**Estimated Vickers hardness and mean nearest-neighbour distance of crystals that contain silicon**

Computed with PET-MAD-S 1.6 (UPET): estimated Vickers hardness and mean nearest-neighbour distance for 9 crystals that contain silicon. The mean atomic mass column is taken from the formula, not calculated.

| crystal | structure | estimated Vickers hardness (GPa) | mean atomic mass (u) | mean nearest-neighbour distance (Å) |
|---|---|---|---|---|
| Si4SnC | Imm2 | 8.8 | 40.51 | 2.20 |
| SiC5 | P-3m1 | 47.3 | 14.69 | 1.58 |
| Si10GeSn | Pm | 7.5 | 39.35 | 2.37 |
| Si3Ge2SnC2 | Pm | 9.6 | 46.53 | 2.07 |
| Si22SnC | Amm2 | 8.7 | 31.19 | 2.26 |
| BSi2As | I-42d | 11.5 | 35.48 | 2.12 |
| SiGe3Sn2 | Cmc2_1 | 5.6 | 80.57 | 2.49 |
| Si3Ge | C2/m | 7.9 | 39.22 | 2.37 |
| Si4GeC5 | Imm2 | 25.8 | 24.50 | 1.89 |

The estimated Vickers hardness and the mean nearest-neighbour distance tend to move in opposite directions: higher estimated Vickers hardness, smaller mean nearest-neighbour distance. One exception is BSi2As. Its estimated Vickers hardness is higher than that of Si3Ge2SnC2 (11.5 GPa vs 9.6 GPa), but its mean nearest-neighbour distance is larger (2.12 Å vs 2.07 Å). The estimated Vickers hardness ranges from 5.6 GPa for SiGe3Sn2 to 47.3 GPa for SiC5. Mean estimated Vickers hardness: 8.0 GPa for the 5 crystals that contain tin, 23.1 GPa for the others.